## Crystals of space group P-42m and their band gaps

This table holds calculated values for 7 crystals of space group P-42m. It gives their band gaps. HSE06 in VASP was used. The structures come from an earlier relaxation with PBEsol. The column for mean atomic mass follows directly from each formula.

```
crystal	mean atomic mass (u)	band gap (eV)
ScAl2GaN4	28.08	4.357
MgZnCd2Te4	103.11	2.084
Zn2CdP2	61.02	0.000
InAuO	109.26	0.000
Mg5Cd3S8	44.70	3.523
ScAl2BN4	20.72	3.609
HfGe3O8	43.70	3.508
```

Crystals with a larger band gap mostly have a lower mean atomic mass. ScAl2GaN4 is an exception. Its band gap is larger than that of ScAl2BN4 (4.357 eV against 3.609 eV). But its mean atomic mass is higher: 28.08 u against 20.72 u.